Here are 9 films with (10-10) faces. For each I give the work function and density of states near the Fermi level as I calculated them at the LDA level with CP2K. The crystal structures I started from were relaxed with PBE.

| crystal | crystal structure | film | work function (eV) | DOS within 0.2 eV of the Fermi level (states/eV per atom) |
|---|---|---|---|---|
| Ti3CN2(10-10) | P-3m1 | 7.9 Å | 4.116 | 0.4 |
| TiO(10-10) | P-62m | 16.0 Å | 3.611 | 0.5 |
| Zr2CN(10-10) | R-3m | 4.7 Å | 4.439 | 0.6 |
| CrGeTe2(10-10) | P-3m1 | 3.6 Å | 4.996 | 0.6 |
| Zr2CO(10-10) | R-3m | 3.8 Å | 3.603 | 0.6 |
| FeGe(10-10) | P6/mmm | 5.7 Å | 4.258 | 0.7 |
| TiAl3Ni2(10-10) | P-3m1 | 9.7 Å | 4.165 | 0.7 |
| TiCoSi(10-10) | P-62m | 20.9 Å | 4.009 | 0.9 |
| Sc2Pb(10-10) | P6_3/mmc | 17.8 Å | 3.794 | 1.6 |

CrGeTe2(10-10) comes out on top in work function at 4.996 eV, while Zr2CO(10-10) sits at the bottom with 3.603 eV. In this table, density of states near the Fermi level does not follow work function in any consistent direction.